This table contains calculated values of the mean nearest-neighbour distance and minimum direct gap for 14 crystals that contain copper. The calculations were made with r2SCAN+rVV10 in VASP. Mean atomic masses are taken from the chemical formula and are not results of the calculations.

<table>
<tr><th>crystal</th><th>structure</th><th>mean nearest-neighbour distance (Å)</th><th>mean atomic mass (u)</th><th>minimum direct gap (eV)</th></tr>
<tr><td>AlCuO2</td><td>R-3m</td><td>1.872</td><td>30.63</td><td>2.86</td></tr>
<tr><td>CuAgC4N6</td><td>Amm2</td><td>1.314</td><td>25.29</td><td>2.45</td></tr>
<tr><td>CuI</td><td>P4/nmm</td><td>2.644</td><td>95.22</td><td>2.00</td></tr>
<tr><td>NaCuBr2</td><td>R-3m</td><td>2.749</td><td>61.59</td><td>1.89</td></tr>
<tr><td>CuI</td><td>zinc blende</td><td>2.593</td><td>95.22</td><td>1.67</td></tr>
<tr><td>CuH4C5SN3</td><td>P2_1</td><td>1.230</td><td>14.41</td><td>1.47</td></tr>
<tr><td>LiCu3O2</td><td>R-3m</td><td>1.816</td><td>38.26</td><td>1.46</td></tr>
<tr><td>CuBr</td><td>P4/nmm</td><td>2.498</td><td>71.72</td><td>1.32</td></tr>
<tr><td>CuBiO2</td><td>P2_1/m</td><td>1.914</td><td>76.13</td><td>1.31</td></tr>
<tr><td>LiCuO2</td><td>C2/m</td><td>1.901</td><td>25.62</td><td>1.04</td></tr>
<tr><td>Na2Cu2TeSe</td><td>P4mm</td><td>2.717</td><td>63.27</td><td>0.76</td></tr>
<tr><td>ZnCuAgSiSe4</td><td>I-4</td><td>2.373</td><td>72.60</td><td>0.72</td></tr>
<tr><td>Cu7AuO4</td><td>P2/m</td><td>1.855</td><td>58.82</td><td>0.65</td></tr>
<tr><td>CrCu2Se4</td><td>P-42m</td><td>2.292</td><td>70.71</td><td>0.28</td></tr>
</table>

The mean nearest-neighbour distance mostly increases along with the mean atomic mass. An exception is CuBiO2: its mean atomic mass is higher than that of NaCuBr2 (76.13 u against 61.59 u), yet its mean nearest-neighbour distance is smaller (1.914 Å against 2.749 Å). NaCuBr2 has the largest mean nearest-neighbour distance of the table, 2.749 Å, and CuH4C5SN3 the smallest, 1.230 Å.